The volume per atom, density and formation energy of 11 crystals that contain mercury appear in the table that follows. They come from calculations with PBEsol, carried out in VASP 6.6.1. These calculations say nothing about whether each crystal can be made, and a number of them exist only on paper.

| crystal | structure | volume per atom (Å³) | density (g/cm³) | formation energy (eV/atom) |
|---|---|---|---|---|
| MgHgGeSnO6 | R3 | 11.416 | 7.45 | -1.6818 |
| MgHgO2 | Pmmn | 12.204 | 8.74 | -1.4551 |
| Mg5Cd2Hg3TeSeS8 | Pm | 25.065 | 4.67 | -0.8048 |
| MgCd4HgSeS5 | Cm | 25.098 | 5.04 | -0.6568 |
| CoHgO2 | R3m | 13.574 | 8.92 | -0.4545 |
| Zn3Hg3Se5S | P3m1 | 25.035 | 6.77 | -0.4028 |
| Hg2SnPb2S5 | R3m | 23.037 | 7.89 | -0.3227 |
| HgPb3Se4 | P-43m | 36.370 | 6.50 | -0.2248 |
| Hg5Te4Se | Cm | 33.414 | 7.91 | -0.1520 |
| Hg4TeS3 | Cm | 27.583 | 7.72 | -0.1366 |
| In5Hg | P-6m2 | 25.241 | 8.49 | 0.0015 |

Crystals with a higher formation energy tend, on the whole, to have a larger volume per atom as well. Compare Hg2SnPb2S5 with MgCd4HgSeS5: Hg2SnPb2S5 has the higher formation energy, -0.3227 eV/atom as against -0.6568 eV/atom, and yet its volume per atom (23.037 Å³) is smaller than that of MgCd4HgSeS5 (25.098 Å³). Averaged over the 4 crystals that contain magnesium, the formation energy comes to -1.1496 eV/atom, compared with -0.2417 eV/atom for the rest. At one end of the range of formation energies stands In5Hg, with 0.0015 eV/atom. At the other end is MgHgGeSnO6, with -1.6818 eV/atom.